# Calculated formation energy, volume per atom, density and lattice parameter c of crystals of the WC type that contain platinum

For 7 crystals of the WC type that contain platinum, the formation energy, volume per atom, density and lattice parameter c were calculated with MACE-MPA-0. The calculations were run in MACE, and the results are collected in the table below.

| crystal | formation energy (eV/atom) | volume per atom (Å³) | density (g/cm³) | c (Å) |
|---|---|---|---|---|
| AuPt | 0.06 | 16.8 | 19.4 | 4.8772 |
| NiPt | -0.01 | 13.6 | 15.5 | 4.2649 |
| CoPt | -0.04 | 13.7 | 15.4 | 4.2779 |
| CuPt | -0.14 | 14.0 | 15.3 | 4.3463 |
| AgPt | -0.04 | 16.5 | 15.3 | 4.8505 |
| FePt | -0.13 | 14.2 | 14.7 | 4.3292 |
| LiPt | -0.62 | 14.4 | 11.7 | 4.3579 |

In general, the density rises with the formation energy, though not in every case. The tendency does not hold for FePt and CuPt. Of the two, FePt has the higher formation energy, at -0.13 eV/atom compared with -0.14 eV/atom. Its density, however, is lower: 14.7 g/cm³ compared with 15.3 g/cm³. The density ranges from 11.7 g/cm³ for LiPt to 19.4 g/cm³ for AuPt.